### Table of defect formation energy, maximum gap near the Fermi level and maximum shift of a host atom for oxygen interstitials in crystals that contain oxygen

We ran PBE calculations in VASP for 15 oxygen interstitials in crystals that contain oxygen, and the table gives their defect formation energy, maximum gap near the Fermi level and maximum shift of a host atom.

| crystal | crystal structure | defect | defect formation energy (eV) | max. gap near the Fermi level (eV) | max. shift of a host atom (Å) |
|---|---|---|---|---|---|
| Al4SiO8 | C2/m | O interstitial, cell of 27 atoms | 2.25 | 3.937 | 0.794 |
| LiTaO3 | R-3 | O interstitial, cell of 41 atoms | 1.20 | 3.878 | 0.826 |
| Si3GeO8 | C2 | O interstitial, cell of 25 atoms | 1.86 | 3.850 | 0.828 |
| Sc2TiSiO7 | Cm | O interstitial, cell of 34 atoms | 1.01 | 3.628 | 0.887 |
| SrHfO3 | cubic perovskite | O interstitial, cell of 41 atoms | 2.08 | 2.932 | 0.388 |
| Li16Nb2N8O | R-3 | O interstitial, cell of 28 atoms | -0.54 | 2.884 | 0.604 |
| HfTiO4 | P-42_1m | O interstitial, cell of 25 atoms | 1.43 | 2.568 | 0.943 |
| Ba2HfTiO6 | Amm2 | O interstitial, cell of 31 atoms | 1.20 | 2.399 | 0.776 |
| TeO2 | P4_32_12 | O interstitial, cell of 25 atoms | 2.87 | 1.992 | 0.331 |
| MgZnO2 | R3m | O interstitial, cell of 29 atoms | 1.45 | 1.792 | 0.739 |
| Ga2O3 | C2/m | O interstitial, cell of 31 atoms | 5.29 | 1.743 | 0.488 |
| GeO2 | P4_2/mnm | O interstitial, −2% biaxial strain in the (001) plane, cell of 25 atoms | 6.34 | 1.497 | 0.605 |
| SrTiO3 | cubic perovskite | O interstitial, cell of 41 atoms | 3.82 | 1.179 | 0.311 |
| In2O3 | Ia-3 | O interstitial, cell of 41 atoms | 1.69 | 0.560 | 0.526 |
| HfWO5 | Pmma | O interstitial, cell of 29 atoms | 1.07 | 0.349 | 0.372 |

The O interstitial in Al4SiO8 tops the table in maximum gap near the Fermi level with 3.937 eV, while the O interstitial in HfWO5 comes last with 0.349 eV. Crystals with a larger maximum shift of a host atom mostly have a larger maximum gap near the Fermi level as well. The O interstitial in MgZnO2 and the O interstitial in SrHfO3 go against this. The maximum shift of a host atom is 0.739 Å for the O interstitial in MgZnO2 and 0.388 Å for the O interstitial in SrHfO3, while the maximum gap near the Fermi level is 1.792 eV for the O interstitial in MgZnO2 and 2.932 eV for the O interstitial in SrHfO3, so the O interstitial in MgZnO2 has the smaller maximum gap near the Fermi level despite its larger maximum shift of a host atom. We find a further exception in the O interstitial in HfTiO4 and the O interstitial in Al4SiO8. Here the O interstitial in HfTiO4 has the larger maximum shift of a host atom, 0.943 Å versus 0.794 Å, while its maximum gap near the Fermi level of 2.568 eV is smaller than the value of 3.937 eV for the O interstitial in Al4SiO8. A mean maximum gap near the Fermi level of 3.805 eV holds for the 3 crystals that contain silicon, compared with 1.981 eV for the others. All defects here are neutral. Their energies are given for atoms exchanged with the pure elements.